This table gives calculated mean nearest-neighbour distance and formation energy for 9 crystals of three elements. The calculations used MACE-MPA-0 and were run in MACE 0.3.16.

```
crystal   structure  mean nearest-neighbour distance (Å)  formation energy (eV/atom)
Ti2GeO6        C222                                1.781                      -2.717
ZrTiO4         C2/m                                1.932                      -3.349
ZnPtO2         R-3m                                1.996                      -0.943
ZrTiO2         P321                                2.136                      -2.463
Hf3CrN4       Pm-3m                                2.234                      -1.459
YHO          P4/nmm                                2.272                      -2.393
FeCoPt         P3m1                                2.531                      -0.007
WGeSn          C2/m                                2.755                       0.266
Rb3AuGe4       Pmmn                                2.933                      -0.257
```

Crystals with a larger mean nearest-neighbour distance generally have a higher formation energy as well. The tendency does not hold for YHO and ZnPtO2: YHO has the larger mean nearest-neighbour distance of the two, 2.272 Å against 1.996 Å, but its formation energy, -2.393 eV/atom, is lower than that of ZnPtO2, -0.943 eV/atom. The largest mean nearest-neighbour distance belongs to Rb3AuGe4 (2.933 Å), the smallest to Ti2GeO6 (1.781 Å).